The table below lists the Poisson's ratio and transverse speed of sound of 6 crystals of the Cu3Au type that contain nickel, all calculated with EAM in LAMMPS 22 Jul 2025.

```
crystal  Poisson's ratio  transverse speed of sound (km/s)
NiAu3               0.39                               1.5
NiPt3               0.37                               2.0
NiAg3               0.35                               2.0
Fe3Ni               0.32                               3.1
NiCu3               0.30                               2.6
Al3Ni               0.30                               4.0
```

Going down the group, the Poisson's ratio rises at each step: NiCu3 0.30, NiAg3 0.35, NiAu3 0.39. Crystals with a higher transverse speed of sound mostly have a lower Poisson's ratio. A case that runs against it is Fe3Ni, whose transverse speed of sound of 3.1 km/s exceeds the 2.6 km/s of NiCu3, while its Poisson's ratio of 0.32 is higher than the value for NiCu3, 0.30.